For 10 crystals of four elements, the density and volume per atom were calculated in VASP with PBE, and the table collects the results. The mean atomic mass needed no calculation beyond the formula.

| crystal | density (g/cm³) | mean atomic mass (u) | volume per atom (Å³) |
|---|---|---|---|
| Cr2WMoN4 (P3m1) | 9.94 | 55 | 9.2 |
| ZrHf2TiO8 (P-42m) | 7.89 | 52 | 10.9 |
| TaNb5C2N4 (C2/m) | 9.14 | 60 | 11.0 |
| LaCeB4C4 (P4/m) | 5.47 | 37 | 11.2 |
| La2PtSiO6 (P4/mmm) | 7.84 | 60 | 12.6 |
| MgPb2TeO6 (P4/mmm) | 8.18 | 66 | 13.4 |
| Cu2Ag2BrCl3 (Pmm2) | 5.43 | 66 | 20.2 |
| Sc2Zn4CoPb4 (Pmm2) | 8.87 | 113 | 21.1 |
| Ga2InSb2As (P3m1) | 5.28 | 95 | 30.0 |
| Tl2SnPbI6 (P4/m) | 5.32 | 150 | 46.7 |

On the whole, the volume per atom fell as the density rose, though not in every case. This did not hold for Sc2Zn4CoPb4 and LaCeB4C4. Sc2Zn4CoPb4 had a higher density (8.87 g/cm³, against 5.47 g/cm³ for LaCeB4C4), and yet its volume per atom was larger: 21.1 Å³ against 11.2 Å³. Sc2Zn4CoPb4 had the larger volume per atom, yet it was denser than LaCeB4C4. The reason was the mean atomic mass, 113 u for Sc2Zn4CoPb4 and 37 u for LaCeB4C4. The lowest density in the table belonged to Ga2InSb2As (5.28 g/cm³), the highest to Cr2WMoN4 (9.94 g/cm³).